# Computed maximum shift of a host atom, defect formation energy and outward shift of the neighbours of scandium vacancies

The table below lists the maximum shift of a host atom, defect formation energy and outward shift of the neighbours of 19 scandium vacancies, calculated with r2SCAN in the unnamed plane-wave code.

| crystal | crystal structure | defect | max. shift of a host atom (Å) | defect formation energy (eV) | mean outward shift of neighbours (Å) |
|---|---|---|---|---|---|
| Sc5As4Se | I4/m | Sc vacancy (next to 5 As and 1 Se), cell of 29 atoms | 0.06 | 4.1 | 0.023 |
| Sc2Se3 | R-3 | Sc vacancy (site 2 of 3), cell of 39 atoms | 0.07 | 8.0 | 0.065 |
| ScAlN2 | P4/mmm | Sc vacancy, cell of 31 atoms | 0.07 | 9.8 | 0.042 |
| Sc5GaN6 | P-3m1 | Sc vacancy (site 3 of 3), cell of 47 atoms | 0.12 | 10.4 | 0.119 |
| ScNbB2 | Pmn2_1 | Sc vacancy, cell of 31 atoms | 0.12 | 4.0 | 0.050 |
| Sc8N5 | R-3m | Sc vacancy (site 1 of 4), cell of 51 atoms | 0.13 | 3.6 | 0.134 |
| LaSc2S4I | P4/mmm | Sc vacancy, cell of 31 atoms | 0.13 | 8.2 | 0.122 |
| Sc3InN4 | R-3m | Sc vacancy (site 1 of 2), cell of 31 atoms | 0.14 | 10.4 | 0.137 |
| ScC | rock salt | Sc vacancy, cell of 53 atoms | 0.14 | 8.1 | 0.139 |
| Sc6InN7 | C2/m | Sc vacancy (site 3 of 3), cell of 41 atoms | 0.16 | 10.2 | 0.151 |
| ScZrGa2Ge2 | Amm2 | Sc vacancy, cell of 35 atoms | 0.17 | 2.8 | −0.104 |
| Sc3Ga2InN6 | Cm | Sc vacancy (site 2 of 3), cell of 23 atoms | 0.21 | 9.1 | 0.127 |
| YSc3AlN5 | Cm | Sc vacancy (site 1 of 3), cell of 49 atoms | 0.23 | 9.5 | 0.152 |
| YSc2InN4 | I-4m2 | Sc vacancy (site 1 of 2), −0.75% biaxial strain in the (001) plane, cell of 39 atoms | 0.24 | 9.3 | 0.208 |
| BaSc4Si3 | P4/mmm | Sc vacancy, cell of 31 atoms | 0.25 | 2.0 | −0.064 |
| ScInN2 | Cm | Sc vacancy (site 2 of 3), cell of 35 atoms | 0.30 | 10.4 | 0.239 |
| YScInN3 | I4mm | Sc vacancy, cell of 29 atoms | 0.37 | 9.4 | 0.237 |
| Sc7Cl10 | C2/m | Sc vacancy (site 3 of 4), cell of 50 atoms | 0.65 | −3.2 | −0.223 |
| LiSc2Co | Heusler | Sc vacancy, cell of 31 atoms | 0.98 | 2.2 | −0.431 |

The outward shift of the neighbours and the defect formation energy tend to move together in this table, although not every pair of crystals follows the pattern. One exception is the Sc vacancy in Sc8N5, whose outward shift of the neighbours of 0.134 Å is larger than the 0.042 Å of the Sc vacancy in ScAlN2, whilst its defect formation energy, 3.6 eV, is lower than 9.8 eV. Averaged over the 10 crystals that contain nitrogen, the defect formation energy comes to 9.2 eV. The other crystals average 4.0 eV. The defect energies are for neutral defects, with atoms exchanged with the pure elements.